Boron-doped crystals that contain carbon: substitution energy and change in volume per atom

The substitution energy and change in volume per atom shown here for 15 boron-doped crystals that contain carbon are calculated values. VASP was used, with r2SCAN as the method.

```
crystal    crystal structure                     defect  substitution energy (eV)  change in volume (%)
Zr2CS               P6_3/mmc  B-doped, cell of 32 atoms                      0.61                   0.7
TiSi4C5                   Cm  B-doped, cell of 30 atoms                      2.94                  −2.2
Si5C                   I-4m2  B-doped, cell of 30 atoms                     −0.58                   0.9
Zr3TiC4                Pm-3m  B-doped, cell of 32 atoms                      1.58                   0.7
ZrTi2CN2                I4mm  B-doped, cell of 30 atoms                      3.51                   1.4
TaNb5C6                  R32  B-doped, cell of 24 atoms                      0.56                   0.8
TiMoCN                  P3m1  B-doped, cell of 32 atoms                      0.84                   0.7
HfTaC2                P4/mmm  B-doped, cell of 32 atoms                      0.30                   0.6
SiC                       Cm  B-doped, cell of 32 atoms                      1.91                  −2.2
Ge2PbC3                 P3m1  B-doped, cell of 24 atoms                      0.28                  −4.3
ZrTiCN                   R3m  B-doped, cell of 32 atoms                      1.14                   0.7
C                    diamond  B-doped, cell of 32 atoms                      1.12                   1.0
Hf3CN2                  P2/m  B-doped, cell of 24 atoms                      2.32                   1.7
Si3C                   P-4m2  B-doped, cell of 32 atoms                     −0.43                   0.8
Si5GeSnC5                 R3  B-doped, cell of 24 atoms                      1.64                  −2.9
```

In this table, substitution energy and change in volume per atom do not appear to be related in any clear way. Averaged over the 4 crystals that contain nitrogen, the change in volume per atom is 1.1 %. For the remaining crystals, the average is −0.6 %. Only neutral defects are considered, and atoms are taken to be exchanged with the pure elements in the energies given.